Calculated Poisson's ratio, elastic constant C44, elastic constant C11 and volume per atom of crystals with the half-Heusler structure

The Poisson's ratio, elastic constant C44, elastic constant C11 and volume per atom of 13 crystals with the half-Heusler structure are collected here. Each value is the result of a calculation with PET-MAD-S 1.6 in UPET 0.3.1.

| crystal | Poisson's ratio | C44 (GPa) | C11 (GPa) | volume per atom (Å³) |
|---|---|---|---|---|
| HfRuTe | 0.34 | 44.87 | 228.39 | 20.5 |
| InAgAu | 0.48 | 2.19 | 80.89 | 22.3 |
| TiPdSn | 0.31 | 59.75 | 175.51 | 19.6 |
| AlCuRu | 0.48 | 7.29 | 160.11 | 14.8 |
| HfPdSn | 0.29 | 71.67 | 188.27 | 21.0 |
| KInSn | 0.28 | 10.53 | 53.67 | 33.6 |
| YCdPd | 0.43 | 5.53 | 98.05 | 24.4 |
| ZrNF | 0.37 | 25.79 | 433.33 | 11.5 |
| SnNF | 0.33 | 28.23 | 386.73 | 11.8 |
| ZrPdSn | 0.29 | 63.56 | 189.39 | 21.4 |
| ScCuSn | 0.24 | 55.75 | 149.51 | 19.8 |
| LiZnP | 0.17 | 61.04 | 130.85 | 15.5 |
| TaIrGe | 0.32 | 99.20 | 265.62 | 18.0 |

At one end of the volume per atom column stands KInSn with 33.6 Å³. At the other end stands ZrNF with 11.5 Å³. In most pairs of crystals, the one with the larger volume per atom has the lower elastic constant C11. ZrPdSn and LiZnP go against this. Although ZrPdSn has the larger volume per atom of the two (21.4 Å³ and 15.5 Å³), its elastic constant C11 of 189.39 GPa is higher than the 130.85 GPa of LiZnP. The tendency also fails for HfRuTe and AlCuRu. With 20.5 Å³ against 14.8 Å³, HfRuTe has the larger volume per atom, but its elastic constant C11 is higher: 228.39 GPa compared with 160.11 GPa for AlCuRu. The volume per atom shows no consistent direction along TiPdSn 19.6 Å³, ZrPdSn 21.4 Å³, HfPdSn 21.0 Å³, where one element moves down its group.